### Calculated ionisation energy, electron affinity and band gap of films that contain antimony

Each row of the table is one of 6 films that contain antimony, and the columns give its ionisation energy, electron affinity and band gap. The numbers were calculated in PySCF 2.15.1 with LDA. The atomic positions and cell shapes were taken from a prior relaxation with PBEsol.

```
crystal          crystal structure                    film  ionisation energy (eV)  electron affinity (eV)  band gap (eV)
AlSb(10-10)               wurtzite                  11.3 Å                    5.05                   4.044          1.008
Ge2Sb2Te5(010)                  Cm                   6.0 Å                    4.60                   4.125          0.478
AlIn2SbAs2(010)               Imm2                   8.7 Å                    4.87                   4.194          0.677
In4SbPN2(100)                    –  8 Å, Sb at the surface                    5.26                   4.296          0.959
AlBSbAs(11-20)                P3m1                   3.8 Å                    5.19                   4.444          0.744
LaSbTe(101)                 P4/nmm                   7.9 Å                    5.21                   4.942          0.266
```

The electron affinity ranges from 4.044 eV for AlSb(10-10) to 4.942 eV for LaSbTe(101). Across the table, a larger electron affinity tends to go with a higher ionisation energy. Ge2Sb2Te5(010) and AlSb(10-10) are an example where the tendency fails: the electron affinity of Ge2Sb2Te5(010) is larger (4.125 eV against 4.044 eV), and still its ionisation energy, 4.60 eV, is lower than the 5.05 eV found for AlSb(10-10).